For 16 crystals that contain chlorine, we report the band gaps as obtained from calculations with r2SCAN, run in the unnamed code. The column with the mean atomic mass is taken from the formula of each crystal rather than from the calculations.

\begin{tabular}{lrrr}
\hline
crystal & structure & band gap (eV) & mean atomic mass (u) \\
\hline
WCl6 & R-3 & 1.93 & 56.65 \\
K2PtCl6 & Fm-3m & 2.05 & 54.00 \\
CaCl2 & rutile & 5.92 & 36.99 \\
NaGeCl3 & cubic perovskite & 0.77 & 40.39 \\
KCl & P6/mmm & 4.18 & 37.27 \\
CrCl3 & R-3 & 2.45 & 39.59 \\
AgCl & NiAs type & 1.48 & 71.66 \\
ZrCl2 & R3m & 1.14 & 54.04 \\
TlMnCl3 & cubic perovskite & 2.22 & 73.13 \\
Cs2Cl3 & P-3m1 & 0.00 & 74.43 \\
KAgCl2 & R-3m & 3.12 & 54.47 \\
Cs3Cl2 & P-3m1 & 0.00 & 93.93 \\
AuCl & CsCl type & 0.00 & 116.21 \\
CuCl & zinc blende & 0.97 & 49.50 \\
SrCl2 & fluorite & 5.97 & 52.84 \\
NaCl & P6\_3/mmc & 5.46 & 29.22 \\
\hline
\end{tabular}

Across the table, crystals with a higher mean atomic mass tend to have a smaller band gap, although the trend is not strict. Set against NaGeCl3, TlMnCl3 breaks the pattern: with 73.13 u its mean atomic mass is higher than the 40.39 u of NaGeCl3, but with 2.22 eV its band gap is larger than the 0.77 eV of NaGeCl3.